### Sheets that contain iodine compared by energy above the bulk, mean nearest-neighbour distance and minimum direct gap

For 8 sheets that contain iodine we calculated the energy above the bulk, mean nearest-neighbour distance and minimum direct gap with PBE+D3(BJ), using CP2K. The results are collected in the table below.

```
crystal            form  energy above the bulk (J/m²)  mean nearest-neighbour distance (Å)  minimum direct gap (eV)
LiIO4      single layer                          0.61                                 1.88                     2.30
ZnAl2P2I2      2 layers                          0.37                                 2.42                     1.49
LaIO       single layer                          0.34                                 2.76                     3.89
MgI2       single layer                          0.24                                 2.95                     4.01
HgI2       single layer                          0.23                                 2.86                     1.85
CdI2           2 layers                          0.21                                 3.02                     2.76
AsI3           2 layers                          0.21                                 2.88                     2.11
SnPbI4     single layer                          0.19                                 3.23                     2.68
```

In most rows, a larger mean nearest-neighbour distance is paired with a lower energy above the bulk. Treat this as a tendency, not a rule. MgI2 and HgI2 go against this tendency. The mean nearest-neighbour distance of MgI2 (2.95 Å) is larger than that of HgI2 (2.86 Å), yet its energy above the bulk (0.24 J/m²) is higher than the energy above the bulk of HgI2 (0.23 J/m²). The largest mean nearest-neighbour distance in the table belongs to SnPbI4, and the smallest mean nearest-neighbour distance belongs to LiIO4.